Using r2SCAN in VASP, we computed the ionisation energy, band gap and mean nearest-neighbour distance of 6 films that contain cadmium. The table summarizes what came out.

```
crystal           crystal structure    film  ionisation energy (eV)  band gap (eV)  mean nearest-neighbour distance (Å)
HgCdTe2(11-20)                  R3m   7.0 Å                    5.28           1.32                               2.7931
Zn2CdS3(110)                 Cmc2_1  17.5 Å                    6.25           2.50                               2.3419
ZnCdSeS(010)                 Pmc2_1  21.1 Å                    5.89           1.74                               2.4225
ZnCdTeSe(11-20)                 R3m   8.6 Å                    5.74           1.92                               2.5140
CdHgS2(11-20)                   R3m   4.1 Å                    5.96           1.93                               2.4657
Zn2CdHg3Te6(010)                 Cm   6.7 Å                    5.61           1.91                               2.6763
```

- The ionisation energy spans a range from 5.28 eV for HgCdTe2(11-20) up to 6.25 eV for Zn2CdS3(110).
- The table shows an inverse tendency between ionisation energy and mean nearest-neighbour distance. A higher ionisation energy mostly comes with a smaller mean nearest-neighbour distance.
- When CdHgS2(11-20) and ZnCdSeS(010) are compared, the tendency is reversed: CdHgS2(11-20) has the higher ionisation energy, 5.96 eV against 5.89 eV, yet its mean nearest-neighbour distance is larger, 2.4657 Å against 2.4225 Å.
- Splitting the table by whether the crystals contain sulfur gives a mean ionisation energy of 6.03 eV for those 3 crystals and 5.54 eV for the rest.